Sheets that contain hafnium: ionisation energy, mean nearest-neighbour distance, minimum direct gap and electron affinity

The table lists the ionisation energy, mean nearest-neighbour distance, minimum direct gap and electron affinity of 7 sheets that contain hafnium, calculated with r2SCAN in GPAW.

```
crystal	ionisation energy (eV)	mean nearest-neighbour distance (Å)	minimum direct gap (eV)	electron affinity (eV)
HfO2	8.3	2.100	5.7	2.8
HfBr2	4.5	2.759	1.1	3.4
Hf3SeS5	6.6	2.560	2.1	5.0
Hf2SeS3	6.4	2.566	1.4	5.0
ZrHfSe4	6.0	2.678	0.9	5.1
ZrHfSn2S8	7.0	2.542	1.9	5.3
HfSn3S8	7.0	2.561	1.6	5.8
```

The tendency is clear but not strict: a larger minimum direct gap usually means a smaller mean nearest-neighbour distance. Compare HfBr2 with ZrHfSe4: minimum direct gap 1.1 eV against 0.9 eV, mean nearest-neighbour distance 2.759 Å against 2.678 Å. The minimum direct gap of HfBr2 is larger, yet its mean nearest-neighbour distance is larger.